For 8 elemental crystals we calculated the density and volume per atom with PBEsol, using the unnamed code, and the results are collected in the following table.

```json
[
  {"crystal": "C (Pm-3m)", "density (g/cm³)": 3.65, "volume per atom (Å³)": 5.5},
  {"crystal": "Co (fcc)", "density (g/cm³)": 9.34, "volume per atom (Å³)": 10.5},
  {"crystal": "Co (Fd-3m)", "density (g/cm³)": 8.92, "volume per atom (Å³)": 11.0},
  {"crystal": "Cu (bcc)", "density (g/cm³)": 9.30, "volume per atom (Å³)": 11.3},
  {"crystal": "P (R-3m)", "density (g/cm³)": 3.43, "volume per atom (Å³)": 15.0},
  {"crystal": "Pt (hcp)", "density (g/cm³)": 21.40, "volume per atom (Å³)": 15.1},
  {"crystal": "Hg (Fmmm)", "density (g/cm³)": 13.88, "volume per atom (Å³)": 24.0},
  {"crystal": "Rb (Cmce)", "density (g/cm³)": 1.60, "volume per atom (Å³)": 88.6}
]
```

Rb has the largest volume per atom here, 88.6 Å³, while C has the smallest volume per atom, 5.5 Å³. We see no clear link between the density and the volume per atom among these crystals. The density follows directly from two numbers, the mean atomic mass and the volume per atom: it is the first divided by the second. Taking the mass in u and the volume in Å³, a factor of 1.6605 turns this into g/cm³.